Films that contain arsenic compared by maximum atomic spin moment and density of states near the Fermi level

The table lists the maximum atomic spin moment and density of states near the Fermi level of 8 films that contain arsenic, calculated with PBE in GPAW 26.7.0.

\begin{tabular}{lrrrr}
\hline
crystal & crystal structure & film & max. spin moment of an atom (μB) & DOS within 0.2 eV of the Fermi level (states/eV per atom) \\
\hline
FeMoAs2(100) & Pmn2\_1 & 6.7 Å & 2.3 & 0.821 \\
Nb3Mn3As4P2(10-10) & – & 9 Å, P at the surface & 3.3 & 0.733 \\
MnCuAs(010) & Pnma & 5.5 Å & 3.2 & 0.723 \\
Mn3AsP2(100) & – & 8 Å, As at the surface & 2.7 & 0.703 \\
BaCoCuAs2(100) & I-4m2 & 6.2 Å & 0.0 & 0.652 \\
BaCr2As2(101) & I4/mmm & 7.8 Å & 3.1 & 0.620 \\
NaFeAs(100) & – & 8 Å, As at the surface & 2.0 & 0.511 \\
MnNiAs(110) & half-Heusler & 6.0 Å & 3.7 & 0.470 \\
\hline
\end{tabular}

In this table the density of states near the Fermi level and the maximum atomic spin moment show no clear relation. The density of states near the Fermi level ranges from 0.470 states/eV per atom for MnNiAs(110) to 0.821 states/eV per atom for FeMoAs2(100).